What follows is a table of 9 chromium-doped crystals together with their distance to the site's neighbours, change in volume per atom and gap between filled and empty levels. The values are not measured but calculated, using r2SCAN as implemented in VASP 6.6.1.

```json
[
  {"crystal": "Si3N4", "crystal structure": "P6_3/m", "defect": "Cr-doped, cell of 28 atoms", "mean distance to neighbours (Å)": 1.84, "change in volume (%)": 1.8, "gap between filled and empty levels (eV)": 1.2},
  {"crystal": "Si2SnN4", "crystal structure": "Pm", "defect": "Cr-doped, cell of 28 atoms", "mean distance to neighbours (Å)": 1.83, "change in volume (%)": 1.7, "gap between filled and empty levels (eV)": 0.8},
  {"crystal": "Cu2ZnSnSe4", "crystal structure": "I-4", "defect": "Cr-doped, cell of 32 atoms", "mean distance to neighbours (Å)": 2.53, "change in volume (%)": 1.5, "gap between filled and empty levels (eV)": 0.0},
  {"crystal": "NiCO3", "crystal structure": "R-3c", "defect": "Cr-doped, cell of 40 atoms", "mean distance to neighbours (Å)": 2.08, "change in volume (%)": 1.2, "gap between filled and empty levels (eV)": 0.0},
  {"crystal": "Sr2MnO4", "crystal structure": "I4/mmm", "defect": "Cr-doped, cell of 28 atoms", "mean distance to neighbours (Å)": 1.92, "change in volume (%)": 0.5, "gap between filled and empty levels (eV)": 0.3},
  {"crystal": "Si3Ge2SnN8", "crystal structure": "Pm", "defect": "Cr-doped, cell of 28 atoms", "mean distance to neighbours (Å)": 1.85, "change in volume (%)": 0.4, "gap between filled and empty levels (eV)": 1.3},
  {"crystal": "WMoO6", "crystal structure": "P4mm", "defect": "Cr-doped, cell of 32 atoms", "mean distance to neighbours (Å)": 1.77, "change in volume (%)": -1.3, "gap between filled and empty levels (eV)": 0.0},
  {"crystal": "Cs2SnCl6", "crystal structure": "Fm-3m", "defect": "Cr-doped, cell of 36 atoms", "mean distance to neighbours (Å)": 2.31, "change in volume (%)": -1.5, "gap between filled and empty levels (eV)": 0.0},
  {"crystal": "KLaO2", "crystal structure": "R-3m", "defect": "Cr-doped, cell of 28 atoms", "mean distance to neighbours (Å)": 2.13, "change in volume (%)": -5.1, "gap between filled and empty levels (eV)": 2.8}
]
```

The distance to the site's neighbours and the gap between filled and empty levels of these crystals do not appear to be related in any clear way.